# Crystals that contain silicon compared by shear modulus and minimum optical phonon frequency

Using SevenNet at the SevenNet-l3i5+D3(BJ) level, the shear modulus and minimum optical phonon frequency were obtained for 12 crystals that contain silicon. They are listed below.

```
crystal,structure,shear modulus (GPa),min. optical phonon at Γ (cm⁻¹)
Si11GeN16,P1,124,157
MgZnSi2O6,Pmc2_1,130,138
HfSi2SnO8,I-4m2,95,132
HfSiSn2O8,Cmm2,106,101
Si4GeSnN8,Pm,75,83
SiGePb2O8,Pm,75,77
Si3CO8,C2,48,73
Hf2SiSnO8,I-4m2,69,70
SiGe2P3,Cm,19,53
HfSi5C6,P3m1,74,50
SiGeS4,P-4m2,16,38
TiSiO4,F-43m,24,-38
```

Si11GeN16 has the highest minimum optical phonon frequency in the table (157 cm⁻¹) and TiSiO4 the lowest (−38 cm⁻¹). The minimum optical phonon frequency and the shear modulus tend to rise together. The tendency does not hold for Si3CO8 and HfSi5C6. Although Si3CO8 has the higher minimum optical phonon frequency of the two (73 cm⁻¹, 50 cm⁻¹), its shear modulus of 48 GPa is lower than the 74 GPa of HfSi5C6.

Where a phonon frequency is listed as negative, the frequency is in fact imaginary. It follows that the structure cannot be stable in this form.